# Crystals that contain selenium: volume per atom and Poisson's ratio

Listed are 9 crystals that contain selenium with their volume per atom and Poisson's ratio, all computed at the PET-OMat-S level in UPET 0.3.1.

| crystal | structure | volume per atom (Å³) | Poisson's ratio |
|---|---|---|---|
| AlTlSeS | P4/mmm | 23.38 | 0.3600 |
| Cd5TeSe3S | Imm2 | 30.32 | 0.3429 |
| Cd2Hg2Te3Se | P3m1 | 35.12 | 0.3347 |
| MgZnCd2Se4 | Cm | 27.53 | 0.3288 |
| Mg3Zn3Cd2Se8 | Cmm2 | 26.35 | 0.3227 |
| NaAgSe | Pnma | 21.98 | 0.3178 |
| ZnIn2SeS3 | Cm | 25.65 | 0.2762 |
| Rb4MoSe2S2 | Cmm2 | 36.43 | 0.2726 |
| Be6Te5Se | Cm | 21.79 | 0.2113 |

The Poisson's ratio ranges from 0.2113 for Be6Te5Se to 0.3600 for AlTlSeS. The volume per atom shows no clear dependence on the Poisson's ratio in these data.